This table lists density, lattice parameter c and Fermi velocity for 7 crystals of space group R3m that contain bromine. All values were calculated with LDA in CP2K 2026.2.

\begin{tabular}{lrrr}
\hline
crystal & density (g/cm³) & c (Å) & mean Fermi velocity (×10⁵ m/s) \\
\hline
Mn2SbBr & 6.091 & 22.1058 & 2.657 \\
KTiPBr & 3.651 & 22.3878 & 1.009 \\
Hg2SbBr & 7.436 & 21.3931 & 4.093 \\
Hg2BiBr & 8.133 & 21.0686 & 4.084 \\
LaZrBr2 & 5.811 & 28.7594 & 1.080 \\
ZnCoAsBr & 6.039 & 21.8913 & 3.637 \\
MgCuPBr & 4.231 & 19.8926 & 5.740 \\
\hline
\end{tabular}

- Crystals with a larger lattice parameter c mostly have a lower Fermi velocity.
- Hg2SbBr and Hg2BiBr run against this tendency. The lattice parameter c of Hg2SbBr is larger, at 21.3931 Å against 21.0686 Å. Yet its Fermi velocity is higher, at 4.093 ×10⁵ m/s against 4.084 ×10⁵ m/s.
- The Fermi velocity ranges from 1.009 ×10⁵ m/s for KTiPBr to 5.740 ×10⁵ m/s for MgCuPBr.